Each row is one of 6 crystals of three elements, with its effective electron mass, formation energy, mean nearest-neighbour distance and effective hole mass as calculated with LDA in GPAW.

<table>
<tr><th>crystal</th><th>structure</th><th>electron mass (mₑ)</th><th>formation energy (eV/atom)</th><th>mean nearest-neighbour distance (Å)</th><th>hole mass (mₑ)</th></tr>
<tr><td>InAlSb2</td><td>P-4m2</td><td>0.046</td><td>-0.12</td><td>2.6821</td><td>0.1</td></tr>
<tr><td>ZnCd2Se3</td><td>I-4m2</td><td>0.058</td><td>-0.57</td><td>2.5092</td><td>0.1</td></tr>
<tr><td>SiSnC2</td><td>P-4m2</td><td>0.305</td><td>0.34</td><td>1.9683</td><td>0.4</td></tr>
<tr><td>RbGaF4</td><td>I-4m2</td><td>0.574</td><td>-2.78</td><td>1.9673</td><td>3.9</td></tr>
<tr><td>Si3SnC4</td><td>P-43m</td><td>0.575</td><td>0.08</td><td>1.9269</td><td>0.6</td></tr>
<tr><td>SiGe3O8</td><td>Immm</td><td>0.299</td><td>-2.28</td><td>1.8226</td><td>1.2</td></tr>
</table>

As a rough rule in this table, a larger mean nearest-neighbour distance goes along with a smaller effective hole mass, with some exceptions. One exception is RbGaF4 against Si3SnC4: RbGaF4 has the larger mean nearest-neighbour distance (1.9673 Å against 1.9269 Å), yet its effective hole mass is larger, 3.9 mₑ against 0.6 mₑ. Nothing in the table has a mean nearest-neighbour distance above that of InAlSb2, 2.6821 Å, or below that of SiGe3O8, 1.8226 Å.